Lattice parameter a and density of crystals with the bcc structure

The table lists the lattice parameter a and density of 8 crystals with the bcc structure, calculated with PBEsol+D3(BJ) in GPAW.

| crystal | a (Å) | density (g/cm³) |
|---|---|---|
| Pt | 3.090 | 22.0 |
| W | 3.130 | 19.9 |
| Au | 3.227 | 19.5 |
| Pd | 3.052 | 12.4 |
| Ni | 2.743 | 9.4 |
| Sb | 3.666 | 8.2 |
| Sn | 3.668 | 8.0 |
| V | 2.923 | 6.8 |

The largest lattice parameter a belongs to Sn and the smallest lattice parameter a to Ni. The density does not follow the lattice parameter a in any clear way here.